Band gap and ionisation energy of films that contain oxygen

The following 13 films that contain oxygen are listed with their band gap and ionisation energy, as calculated with revTPSS in the program VASP. The calculations start from structures that had already been relaxed with r2SCAN.

| crystal | crystal structure | film | band gap (eV) | ionisation energy (eV) |
|---|---|---|---|---|
| CsClO4(001) | F-43m | 8.1 Å | 6.0 | 7.11 |
| KClO3(010) | P2_1/m | 8.4 Å | 5.5 | 6.63 |
| MgSiO3(0001) | R-3 | 9.1 Å | 4.1 | 4.88 |
| ZrHfO4(010) | Pc | 15.7 Å | 3.9 | 7.25 |
| HfSiO4(100) | P-42_1m | 6.7 Å | 3.7 | 7.79 |
| ZrO2(100) | P4_2/nmc | 9.0 Å | 3.2 | 5.08 |
| NaNO2(110) | Imm2 | 9.1 Å | 2.8 | 5.74 |
| ScTaO4(010) | P-1 | 5.1 Å | 2.7 | 3.75 |
| NaIO4(001) | I4_1/a | 8.8 Å | 2.6 | 8.34 |
| MgTi2O5(001) | Cmcm | 10.0 Å | 2.4 | 6.04 |
| V2O5(010) | Pmmn | 17.5 Å | 1.1 | 6.58 |
| SnO2(001) | P4_2/mnm | 6.4 Å | 1.0 | 6.82 |
| GeO2(001) | rutile | 7.2 Å | 0.9 | 6.98 |

No consistent pattern links the ionisation energy to the band gap in these data. For KClO3(010) the ionisation energy is 6.63 eV and for V2O5(010) it is 6.58 eV, almost the same. Their band gap, at 5.5 eV and 1.1 eV, is clearly different. The band gap ranges from 0.9 eV for GeO2(001) to 6.0 eV for CsClO4(001).